Below are calculated maximum shift of a host atom and density of states near the Fermi level for 7 point defects in crystals that contain ruthenium. The method throughout is PBEsol, and the code is Quantum ESPRESSO.

| crystal | crystal structure | defect | max. shift of a host atom (Å) | DOS within 0.4 eV of the Fermi level (states/eV per atom) |
|---|---|---|---|---|
| RuReB4 | P-6m2 | Re vacancy, cell of 23 atoms | 0.06 | 0.311 |
| Al3Ru2 | I4/mmm | Al vacancy (next to 6 Al and 8 Ru), cell of 44 atoms | 0.10 | 0.408 |
| V2RuMo | Heusler | Mo-on-Ru antisite, cell of 32 atoms | 0.02 | 0.583 |
| RuO2 | P4_2/mnm | O interstitial, cell of 25 atoms | 0.68 | 0.626 |
| Ru | hcp | Ru interstitial, cell of 37 atoms | 0.77 | 0.824 |
| AlRu | CsCl type | Al vacancy, cell of 31 atoms | 0.07 | 0.847 |
| RuMo | WC type | Ru-on-Mo antisite, +1.6% biaxial strain in the (0001) plane, cell of 36 atoms | 0.02 | 0.984 |

Knowing the maximum shift of a host atom of a crystal here does not tell you much about its density of states near the Fermi level.